### Crystals of space group Fmmm: longitudinal speed of sound and Debye temperature

The table lists 10 crystals of space group Fmmm with their longitudinal speed of sound and Debye temperature. Every value comes from my MACE-MPA-0 calculations in MACE.

| crystal | longitudinal speed of sound (km/s) | elastic Debye temperature (K) |
|---|---|---|
| Ta2VAl9 | 6.878 | 546.4 |
| MnFe4Co6Ni4Pd | 5.574 | 444.9 |
| NiCu3O4 | 5.400 | 348.6 |
| Cr2Pd3Pt3 | 4.817 | 343.9 |
| FeNi8Pt7 | 4.766 | 340.4 |
| K5Sr2P3 | 4.059 | 242.7 |
| Pd3PtS4 | 4.423 | 235.4 |
| PdPt3S4 | 4.084 | 218.3 |
| AgW2 | 3.616 | 211.5 |
| Pd2SeO | 4.066 | 205.8 |

I see a general trend: a higher longitudinal speed of sound usually comes with a higher Debye temperature. One case that goes against this is PdPt3S4 and K5Sr2P3: PdPt3S4 has the higher longitudinal speed of sound of the two (4.084 km/s against 4.059 km/s), yet its Debye temperature of 218.3 K is lower than the 242.7 K of K5Sr2P3.